For 9 point defects in crystals that contain sulfur, I calculated the distance to the site's neighbours and change in volume per atom with r2SCAN+rVV10+SOC in the unnamed code, and the results are in the table below.

| crystal | crystal structure | defect | mean distance to neighbours (Å) | change in volume (%) |
|---|---|---|---|---|
| PtS2 | CdI2 type | 8.33% Sb | 2.61 | -2.321 |
| Sn3Pb3Se5S | P3m1 | Bi-doped, cell of 48 atoms | 2.96 | 0.496 |
| AlAgS2 | P3m1 | Zn-doped, cell of 36 atoms | 2.42 | -0.107 |
| Pb2SeS | P4/mmm | 25% I | 3.22 | 6.654 |
| PbS | rock salt | Sc-doped, cell of 54 atoms | 2.66 | -1.036 |
| Hg4TeS3 | P-43m | Bi-doped, cell of 32 atoms | 2.77 | 0.543 |
| Bi3Te2S | P-3m1 | Pb-doped, cell of 36 atoms | 3.19 | 0.009 |
| RbLaS2 | R-3m | Lu-doped, cell of 28 atoms | 2.74 | -2.224 |
| InS | Pnnm | Te-doped, cell of 32 atoms | 2.82 | 2.417 |

Where the change in volume per atom is larger, the distance to the site's neighbours tends to be larger too. Zn-doped AlAgS2 doesn't follow this. Its change in volume per atom is larger than that of Lu-doped RbLaS2 (-0.107 % against -2.224 %), yet its distance to the site's neighbours, 2.42 Å, is smaller than the 2.74 Å of Lu-doped RbLaS2.